# The mean nearest-neighbour distance, electron affinity, band gap and ionisation energy of films with (11-20) faces

The 12 films with (11-20) faces in the table below were calculated with PBE in GPAW 26.7.0, and for each we give the mean nearest-neighbour distance, electron affinity, band gap and ionisation energy.

| crystal | crystal structure | film | mean nearest-neighbour distance (Å) | electron affinity (eV) | band gap (eV) | ionisation energy (eV) |
|---|---|---|---|---|---|---|
| NaGeN(11-20) | P6_3mc | 7.8 Å | 2.09 | 2.245 | 0.8 | 3.028 |
| NaBiS2(11-20) | R-3m | 4.1 Å | 2.59 | 2.661 | 2.3 | 4.937 |
| AlInBAs3(11-20) | P3m1 | 7.9 Å | 2.31 | 4.216 | 0.8 | 5.037 |
| Al2PN(11-20) | P3m1 | 7.0 Å | 1.98 | 3.802 | 1.5 | 5.328 |
| ZnSiN2(11-20) | R-3m | 5.7 Å | 1.84 | 4.288 | 1.1 | 5.371 |
| Al3As2P(11-20) | P3m1 | 9.9 Å | 2.41 | 4.555 | 0.9 | 5.428 |
| Na3I2Cl(11-20) | P-3m1 | 8.8 Å | 2.92 | 2.411 | 3.4 | 5.811 |
| Cd3SeS2(11-20) | P3m1 | 4.3 Å | 2.50 | 3.917 | 2.0 | 5.923 |
| LiScS2(11-20) | R-3m | 3.7 Å | 2.40 | 3.362 | 2.9 | 6.258 |
| PbClF(11-20) | P6_3/mmc | 4.3 Å | 2.47 | 3.181 | 3.8 | 6.994 |
| NaYF4(11-20) | R-3m | 3.9 Å | 2.17 | 1.738 | 6.6 | 8.357 |
| BaSnF6(11-20) | R-3 | 3.8 Å | 2.08 | 3.478 | 5.5 | 9.016 |

Knowing the electron affinity of a crystal in this set says little about its mean nearest-neighbour distance.